# Crystals of four elements compared by minimum direct gaps

This table gives the minimum direct gaps of 9 crystals of four elements. The figures were calculated, using HSE06 within the unnamed code. We take the structures as relaxed with rVV10, a separate method from the one behind the tabulated values. The column of mean atomic masses needs no calculation, since it comes straight from the formula.

```
crystal	mean atomic mass (u)	minimum direct gap (eV)
SnPbTeSe (R3m)	133.12	0.610
InBiTe2Se (R3m)	131.59	0.775
InGe2SbTe5 (P3m1)	113.32	0.814
GeBi3SbS7 (P3m1)	87.15	1.024
WMo3Te6Se2 (Imm2)	116.27	1.060
MgZn2Sn3O6 (P3m1)	50.60	1.632
MgZn2Ge3O6 (P3m1)	39.08	1.827
PdPtTe4O10 (P-1)	60.74	2.067
ScTaPb2O6 (Pmm2)	73.63	3.744
```

There is a tendency, rather than a strict rule, for a larger minimum direct gap to accompany a lower mean atomic mass. One case running against this is ScTaPb2O6, whose minimum direct gap (3.744 eV) exceeds that of MgZn2Sn3O6 (1.632 eV) while its mean atomic mass (73.63 u) is higher than that of MgZn2Sn3O6 (50.60 u).